Calculations with WC, run in FLEUR MaX-R8.1, provide the density of states near the Fermi level and Fermi velocity of the 12 crystals that contain boron listed below. Before the calculations, the structures were relaxed with PBE.

| crystal | structure | DOS within 0.2 eV of the Fermi level (states/eV per atom) | mean Fermi velocity (×10⁵ m/s) |
|---|---|---|---|
| CoBC | P-6m2 | 1.04 | 1.9 |
| CrCoB2 | Amm2 | 0.82 | 2.1 |
| MnCoB2 | Amm2 | 0.74 | 2.1 |
| FeCoB2 | Amm2 | 0.63 | 2.1 |
| VSi2B | R3m | 0.45 | 4.6 |
| WB | Cmcm | 0.41 | 6.6 |
| TiTaB2 | R-3m | 0.37 | 6.5 |
| TaWB2 | R-3m | 0.35 | 5.1 |
| TaMoB2 | R-3m | 0.33 | 5.2 |
| InBSb2 | R3m | 0.22 | 4.6 |
| TaNbB2 | R-3m | 0.20 | 6.0 |
| LiZnB2 | P-6m2 | 0.16 | 10.3 |

As a rule, those crystals whose Fermi velocity is higher have a density of states near the Fermi level that is lower. Not every pair follows the trend. WB, whose Fermi velocity is higher than that of InBSb2 (6.6 ×10⁵ m/s versus 4.6 ×10⁵ m/s), has a density of states near the Fermi level of 0.41 states/eV per atom, which is higher than the 0.22 states/eV per atom found for InBSb2. Those 4 crystals in the table that contain cobalt average 0.81 states/eV per atom in density of states near the Fermi level, while the others average 0.31 states/eV per atom. Of all the entries, CoBC shows the highest density of states near the Fermi level (1.04 states/eV per atom) and LiZnB2 the lowest (0.16 states/eV per atom).